Computed distance to the site's neighbours and change in volume per atom of point defects in crystals that contain phosphorus

Each row holds one of 18 point defects in crystals that contain phosphorus. The columns give the distance to the site's neighbours and change in volume per atom, calculated with PBEsol in VASP 6.6.1.

| crystal | crystal structure | defect | mean distance to neighbours (Å) | change in volume (%) |
|---|---|---|---|---|
| GaTlAsP | Pmm2 | 25% C, −0.75% biaxial strain in the (001) plane | 2.17 | −3.496 |
| Al3Ga3P2N4 | Cm | 16.7% C | 1.95 | −3.386 |
| Ga2In4Sb3P3 | Pmm2 | 25% Cd | 2.78 | −1.630 |
| Al3GaSbAs2P | Pm | Zn-doped, cell of 32 atoms | 2.48 | −0.472 |
| Ga2SbP | P-4m2 | 6.25% Ge | 2.41 | 0.262 |
| Al4As3P | Pmm2 | Ge-doped, cell of 32 atoms | 2.45 | 0.270 |
| Ga3InB2P6 | P3m1 | Ge-doped, cell of 36 atoms | 2.34 | 0.312 |
| AlGaSbP | P3m1 | 11.1% Hg | 2.65 | 0.349 |
| LaCo2P2 | I4/mmm | 25% Ni | 2.22 | 0.425 |
| B2PN | P3m1 | 11.1% Ge | 1.96 | 0.451 |
| Ag3PS4 | Pmn2_1 | Sb-doped, cell of 32 atoms | 2.53 | 0.932 |
| GaInAsP | Pmm2 | S-doped, cell of 32 atoms | 2.56 | 1.024 |
| Nb2PN | P6_3/mmc | 12.5% Se | 2.67 | 1.126 |
| Al2PN | P3m1 | Sn-doped, +1% biaxial strain in the (0001) plane, cell of 36 atoms | 2.14 | 1.235 |
| Ga2AsP | Cm | 25% Se, −0.75% biaxial strain in the (11-20) plane | 2.52 | 1.299 |
| LaYP2O8 | I-4m2 | 16.7% Ge | 1.75 | 1.859 |
| Mg3P2 | Pn-3m | 25% Se | 2.82 | 2.419 |
| MnP2O6 | P-31m | Cl-doped, cell of 27 atoms | 2.23 | 5.559 |

These data show no clear dependence of the change in volume per atom on the distance to the site's neighbours. Among the crystals, 9 contain gallium. Their mean change in volume per atom is −0.638 %, against 1.586 % for the rest.